## Worked example: gap between filled and empty levels and maximum atomic spin moment of point defects in crystals that contain silicon

We start with a table of 12 point defects in crystals that contain silicon. Its columns show the gap between filled and empty levels and maximum atomic spin moment, each calculated with VASP 6.6.1 at the SCAN level. Note for beginners: the structures were not relaxed with the same method. That step was done beforehand with PBEsol.

\begin{tabular}{lrrrr}
\hline
crystal & crystal structure & defect & gap between filled and empty levels (eV) & max. spin moment of an atom (μB) \\
\hline
Si3N4 & P6\_3/m & Si vacancy, cell of 41 atoms & 0.000 & 0.74 \\
Si2SnO6 & C2 & Sn vacancy, cell of 35 atoms & 1.607 & 0.73 \\
Si2GeN4 & P2\_1/m & Si vacancy (site 2 of 2), cell of 27 atoms & 0.000 & 0.72 \\
TiSiO4 & P2/c & 12.5\% N & 1.402 & 0.59 \\
Si3Ge3N8 & R3 & Si vacancy, cell of 27 atoms & 0.596 & 0.57 \\
SiGe3O8 & C2/m & Ge vacancy (site 2 of 2), cell of 35 atoms & 0.000 & 0.57 \\
Si4SnC5 & P3m1 & C interstitial, cell of 31 atoms & 0.732 & 0.39 \\
SiO2 & P4\_12\_12 & Bi-doped, cell of 24 atoms & 0.833 & 0.27 \\
Y2Si2O7 & C2/m & Y interstitial, cell of 34 atoms & 0.200 & 0.18 \\
La2Si3N4O3 & P-42\_1m & 8.33\% B & 0.278 & 0.16 \\
Si & diamond & Si vacancy, cell of 31 atoms & 0.000 & 0.14 \\
SiSn & P3m1 & Si vacancy (site 2 of 3), cell of 23 atoms & 0.000 & 0.00 \\
\hline
\end{tabular}

The maximum atomic spin moment ranges from 0.00 μB for the Si vacancy in SiSn up to 0.74 μB for the Si vacancy in Si3N4. There is no clear link between the maximum atomic spin moment and the gap between filled and empty levels among these crystals.

Among the crystals in the table, 3 contain germanium. Their mean maximum atomic spin moment is 0.62 μB, whereas the mean for the others is 0.36 μB. Compare the Si vacancy in Si3N4 with the Sn vacancy in Si2SnO6. Their maximum atomic spin moment is almost identical, at 0.74 μB and 0.73 μB, yet the gap between filled and empty levels is 0.000 eV for the Si vacancy in Si3N4 and 1.607 eV for the Sn vacancy in Si2SnO6.